# Band gaps in a set of crystals of space group Cm that contain sulfur

We calculated the band gaps of 9 crystals of space group Cm that contain sulfur with vdW-DF in SIESTA 5.4.2, and the table collects the results. Each crystal structure had been relaxed with PBE+D3(BJ) beforehand. The mean atomic mass needs no calculation beyond the formula itself.

\begin{tabular}{lrr}
\hline
crystal & band gap (eV) & mean atomic mass (u) \\
\hline
NbMo2S6 & 0.000 & 53 \\
MoSeS & 0.776 & 69 \\
Mo2TeS3 & 0.660 & 69 \\
Ga8Se7S & 0.982 & 71 \\
NbW2S6 & 0.000 & 73 \\
Ta2ReMoS8 & 0.000 & 75 \\
SnSeS & 0.763 & 77 \\
WMoSe2S2 & 0.856 & 84 \\
HfTaSe3S & 0.000 & 105 \\
\hline
\end{tabular}

A mean band gap of 0.675 eV holds for the 5 crystals that contain selenium, against 0.165 eV for the rest. The mean atomic mass does not follow the band gap in any clear way here.